Calculated with r2SCAN in VASP, the formation energy and lattice parameter a of 15 crystals with the cubic Laves structure are collected in the table below.

| crystal | formation energy (eV/atom) | a (Å) |
|---|---|---|
| SrRh2 | -0.277 | 7.7005 |
| NbMo2 | 0.095 | 7.4360 |
| HfV2 | 0.058 | 7.2869 |
| ZrV2 | 0.075 | 7.3358 |
| KZn2 | 0.157 | 8.2623 |
| TiCo2 | -0.154 | 6.5782 |
| Ca2La | 0.264 | 10.2025 |
| HfIr2 | -0.724 | 7.3564 |
| TiV2 | 0.108 | 7.0935 |
| ZrAl2 | -0.612 | 7.4972 |
| ThPt2 | -1.070 | 7.8028 |
| LuNi2 | -0.467 | 7.0145 |
| Au2Pb | -0.066 | 8.0451 |
| KPb2 | -0.242 | 9.4948 |
| Fe2Ni | 0.226 | 6.6022 |

Sorting by lattice parameter a does not bring the formation energies into any recognisable pattern. With a lattice parameter a of 7.0935 Å for TiV2 and 7.0145 Å for LuNi2, the two are close in lattice parameter a. Their formation energies, 0.108 eV/atom and -0.467 eV/atom, are not. Lattice parameter a ranges from 6.5782 Å for TiCo2 up to 10.2025 Å for Ca2La. Lattice parameter a is not monotonic along the series TiV2 7.0935 Å, ZrV2 7.3358 Å, HfV2 7.2869 Å, although only a single element moves down its group.